**Calculated gap between filled and empty levels and change in volume per atom of point defects in crystals that contain niobium**

Below you will find 12 point defects in crystals that contain niobium, each with its gap between filled and empty levels and change in volume per atom. These numbers were calculated, not measured: the method is PBEsol, and the program is the unnamed code.

| crystal | crystal structure | defect | gap between filled and empty levels (eV) | change in volume (%) |
|---|---|---|---|---|
| NbGaO4 | P2/c | V-doped, cell of 48 atoms | 2.4 | -0.98 |
| TaNbO5 | P2/m | V-doped, cell of 28 atoms | 1.5 | -1.95 |
| LiNbO2 | P6_3/mmc | 25% Se | 1.0 | 19.50 |
| NbVO5 | Cc | N-doped, cell of 28 atoms | 0.4 | 0.57 |
| NbAlO4 | C2/m | Cd-doped, cell of 36 atoms | 0.3 | 3.89 |
| K3Ta2NbO9 | P4/mmm | Cl-doped, cell of 60 atoms | 0.0 | 1.90 |
| LaNbO4 | I4_1/a | Ge-doped, cell of 48 atoms | 0.0 | -0.50 |
| TaNbP2 | Imm2 | 11.1% Ti | 0.0 | -0.15 |
| Nb3AsP2 | C2 | Te-doped, cell of 36 atoms | 0.0 | 1.79 |
| KNbO3 | Amm2 | F-doped, cell of 40 atoms | 0.0 | -0.37 |
| Ba2LaNbO6 | C2/m | Sr-doped, cell of 40 atoms | 0.0 | 0.17 |
| ScNbGe2O8 | I-4 | Sb-doped, cell of 24 atoms | 0.0 | 4.94 |

The change in volume per atom does not follow the gap between filled and empty levels in any clear way for these crystals. The largest change in volume per atom belongs to LiNbO2 with 25% Se (19.50 %), and the smallest to V-doped TaNbO5 (-1.95 %).